We calculate the Fermi velocity and density of states near the Fermi level of 11 crystals of two elements with RPBE, running SIESTA, and collect the results in this table. The calculations start from structures already relaxed with PBE. The mean atomic mass column needs only the formula of each crystal, not a calculation.

```
crystal    structure  mean atomic mass (u)  mean Fermi velocity (×10⁵ m/s)  DOS within 0.2 eV of the Fermi level (states/eV per atom)
CuPt2         I4/mmm                   151                             3.5                                                      1.186
IrRu2           Immm                   131                             5.6                                                      1.014
FeRh       CsCl type                    79                             3.0                                                      0.977
NiS        rock salt                    45                             6.5                                                      0.716
NbMo       CsCl type                    94                             8.4                                                      0.583
WMo2            Fmmm                   125                             7.6                                                      0.545
NiSi     zinc blende                    43                             8.3                                                      0.496
AlCo       CsCl type                    43                             2.8                                                      0.434
SiSn           I-4m2                    73                            12.4                                                      0.408
Al3Ag     Cu3Au type                    47                            13.1                                                      0.345
Al2Cu      CdI2 type                    39                            10.6                                                      0.230
```

Al3Ag has the highest Fermi velocity in the table, at 13.1 ×10⁵ m/s, and AlCo has the lowest, at 2.8 ×10⁵ m/s. The Fermi velocity and the density of states near the Fermi level tend to move in opposite directions: a higher Fermi velocity usually comes with a lower density of states near the Fermi level. Compare NiS with AlCo: NiS has a higher Fermi velocity (6.5 ×10⁵ m/s against 2.8 ×10⁵ m/s), and still its density of states near the Fermi level is higher (0.716 states/eV per atom against 0.434 states/eV per atom).